**Distance to the site's neighbours, change in volume per atom and density of states near the Fermi level of point defects in crystals that contain oxygen**

The table below lists distance to the site's neighbours, change in volume per atom and density of states near the Fermi level for 7 point defects in crystals that contain oxygen. All values are calculated, using optB88-vdW in SIESTA 5.4.2.

| crystal | crystal structure | defect | mean distance to neighbours (Å) | change in volume (%) | DOS within 0.4 eV of the Fermi level (states/eV per atom) |
|---|---|---|---|---|---|
| Sr2CuBr2O2 | I4/mmm | S-doped, cell of 35 atoms | 2.85 | -1.4 | 0.192 |
| Ba2TiNbO6 | P4/mmm | 16.7% Cl | 2.83 | 18.9 | 0.304 |
| Mg2ZnHgO4 | Pmmm | 25% Sb, +1% biaxial strain in the (100) plane | 2.44 | 5.8 | 0.135 |
| PtRhO4 | Cmmm | In-doped, cell of 24 atoms | 2.11 | 2.9 | 0.553 |
| LiCoO2 | P4/mmm | 12.5% F | 2.06 | 2.2 | 0.740 |
| CaTa2PbO6 | I-42m | 8.33% N | 2.00 | -0.3 | 0.301 |
| Sr2VReO6 | Fm-3m | 16.7% N | 1.87 | -0.3 | 0.366 |

The largest change in volume per atom in the table belongs to Ba2TiNbO6 with 16.7% Cl (18.9 %). The smallest belongs to S-doped Sr2CuBr2O2 (-1.4 %). There is no clear trend between change in volume per atom and distance to the site's neighbours in these crystals.